For 9 crystals of four elements, we calculated the elastic constant C13 and Poisson's ratio with PET-OMAD-S, running UPET. Here is what came out.

```
crystal     structure  C13 (GPa)  Poisson's ratio
GaAg2BSe4         I-4       57.5             0.38
ZnCu2SiSe4      I-42m       59.3             0.32
TiNbCN           P3m1      124.1             0.28
Hf2Si2SeS        P4mm       83.5             0.24
TiTaNbC3         I4mm      119.4             0.25
CdHgSeS          P3m1       38.6             0.38
HgSnTeSe          R3m       48.9             0.39
Al4As2PN          R3m       52.2             0.35
Hf3VC2N2          R3m      157.1             0.23
```

None of the other crystals reaches the Poisson's ratio of HgSnTeSe, which is 0.39, and none goes below that of Hf3VC2N2, which is 0.23. Where the elastic constant C13 is higher, the Poisson's ratio is usually lower.

TiNbCN and Hf2Si2SeS go against this. The elastic constant C13 of TiNbCN is higher (124.1 GPa versus 83.5 GPa), but its Poisson's ratio, 0.28, is higher than the 0.24 of Hf2Si2SeS. Averaged over the 3 crystals that contain carbon, the Poisson's ratio is 0.25. The other crystals average 0.34.

Calculations of this kind don't show whether all of these crystals can be made, and some of them exist only on paper.